Computed effective hole mass and mean nearest-neighbour distance for selected single layers

The table below listed the effective hole mass and mean nearest-neighbour distance of 17 single layers, all calculated with r2SCAN+D3(BJ) in GPAW 26.7.0.

<table>
<tr><th>crystal</th><th>hole mass (mₑ)</th><th>mean nearest-neighbour distance (Å)</th></tr>
<tr><td>MoTeS</td><td>4.71</td><td>2.5187</td></tr>
<tr><td>Ga2In2Se3S</td><td>3.69</td><td>2.5092</td></tr>
<tr><td>YCl3</td><td>2.95</td><td>2.6403</td></tr>
<tr><td>BiTeCl</td><td>1.26</td><td>2.9675</td></tr>
<tr><td>CdCl2</td><td>1.07</td><td>2.6397</td></tr>
<tr><td>MgCl2</td><td>0.96</td><td>2.4999</td></tr>
<tr><td>BiClO</td><td>0.78</td><td>2.5581</td></tr>
<tr><td>AlSe</td><td>0.77</td><td>2.4501</td></tr>
<tr><td>BiTeI</td><td>0.75</td><td>3.1166</td></tr>
<tr><td>ZrPtSe2S2</td><td>0.68</td><td>2.4663</td></tr>
<tr><td>GaInSeS</td><td>0.66</td><td>2.4917</td></tr>
<tr><td>CuI</td><td>0.58</td><td>2.5932</td></tr>
<tr><td>BiSbTeSe2</td><td>0.50</td><td>2.8952</td></tr>
<tr><td>ZrS2</td><td>0.28</td><td>2.5642</td></tr>
<tr><td>Ga2TeSe</td><td>0.20</td><td>2.4968</td></tr>
<tr><td>HfSe2</td><td>0.20</td><td>2.6698</td></tr>
<tr><td>HgPbTe2</td><td>0.12</td><td>2.8848</td></tr>
</table>

The largest mean nearest-neighbour distance in the table belonged to BiTeI, at 3.1166 Å, while AlSe had the smallest mean nearest-neighbour distance, at 2.4501 Å. Knowing the mean nearest-neighbour distance of a crystal in this set did not tell us much about its effective hole mass.